## Table of mean nearest-neighbour distance and density, crystals of space group I-4m2

Scope: 7 crystals of space group I-4m2. Quantities: mean nearest-neighbour distance and density. All were calculated with revPBE in GPAW.

```
crystal,mean nearest-neighbour distance (Å),density (g/cm³)
HfPtRuSi2,2.488,11.1
HfPdRuSi2,2.489,9.3
HfNiRuSi2,2.456,8.9
HfTiO4,2.010,6.1
GePb3C2,2.446,8.3
Al2InN3,1.973,4.7
ZrHfSi2O8,1.738,5.5
```

In most cases, a higher density goes with a larger mean nearest-neighbour distance. The trend fails for HfPtRuSi2 and HfPdRuSi2. Of the two, HfPtRuSi2 has the higher density, at 11.1 g/cm³ against 9.3 g/cm³. Yet its mean nearest-neighbour distance of 2.488 Å is smaller than the 2.489 Å of HfPdRuSi2. For crystals that contain ruthenium (3 of them), the average density is 9.8 g/cm³. For the others it is 6.2 g/cm³. HfPtRuSi2 has the highest density in the table, at 11.1 g/cm³. Al2InN3 has the lowest, at 4.7 g/cm³.

With revPBE, volumes are usually a little larger than measured. This makes the densities a little too low.